This table covers 15 point defects in crystals that contain antimony. The columns give maximum gap near the Fermi level, maximum shift of a host atom and outward shift of the neighbours, calculated with PBEsol using VASP 6.6.1.

```
crystal     crystal structure                                                                                            defect  max. gap near the Fermi level (eV)  max. shift of a host atom (Å)  mean outward shift of neighbours (Å)
Al2GaSbAs2               P3m1                                                                      Ga vacancy, cell of 23 atoms                                0.31                          0.604                                 -0.30
GaB2Sb2As                Imm2                                                                B-on-Ga antisite, cell of 30 atoms                                0.53                          0.241                                 -0.23
Na2Sb4O11                R-3c                                                         O vacancy (site 3 of 3), cell of 33 atoms                                0.78                          0.515                                 -0.12
Sb2Te2Se                    –                                                               Te vacancy, sheet, cell of 34 atoms                                0.39                          0.165                                 -0.12
BiSbTe2Se                   –                                       Te vacancy (next to 2 Bi and 1 Sb), sheet, cell of 19 atoms                                0.47                          0.233                                 -0.09
AlSb                 wurtzite                     Al-on-Sb antisite, +0.8% biaxial strain in the (0001) plane, cell of 36 atoms                                0.59                          0.096                                 -0.08
BiSb3Te6                    –                                                 Te vacancy (site 6 of 6), sheet, cell of 19 atoms                                0.31                          0.202                                 -0.06
BiSbTe3                     –                                Sb-on-Te antisite (next to 3 Bi and 3 Sb), sheet, cell of 20 atoms                                0.60                          0.162                                 -0.06
Ba2SbI                   P3m1                                                                       I vacancy, cell of 35 atoms                                1.02                          0.090                                 -0.03
Al6SbAs3P2                 Cm                                                        Al vacancy (site 1 of 4), cell of 35 atoms                                0.39                          0.771                                  0.00
Rb2KAu3Sb2               R-3m                                                                Rb-on-K antisite, cell of 32 atoms                                1.03                          0.015                                  0.01
Sb2TeSe2                    –                                                               Sb vacancy, sheet, cell of 34 atoms                                0.84                          0.212                                  0.02
AlInSbP                  Pmm2                                                               In-on-Al antisite, cell of 32 atoms                                0.24                          0.147                                  0.14
Al4SbAs2P                Pmm2                                                                Sb-on-P antisite, cell of 32 atoms                                0.55                          0.209                                  0.21
B3Sb2P                   P3m1  P-on-B antisite (next to 3 P and 1 Sb), +1% biaxial strain in the (0001) plane, cell of 54 atoms                                0.32                          0.347                                  0.27
```

The P-on-B antisite in B3Sb2P has the largest outward shift of the neighbours in the table, at 0.27 Å. The Ga vacancy in Al2GaSbAs2 has the smallest, at -0.30 Å. The maximum shift of a host atom and the outward shift of the neighbours show no clear relation in this table. The mean outward shift of the neighbours is 0.15 Å among the 4 crystals that contain phosphorus. It is -0.10 Å among the others.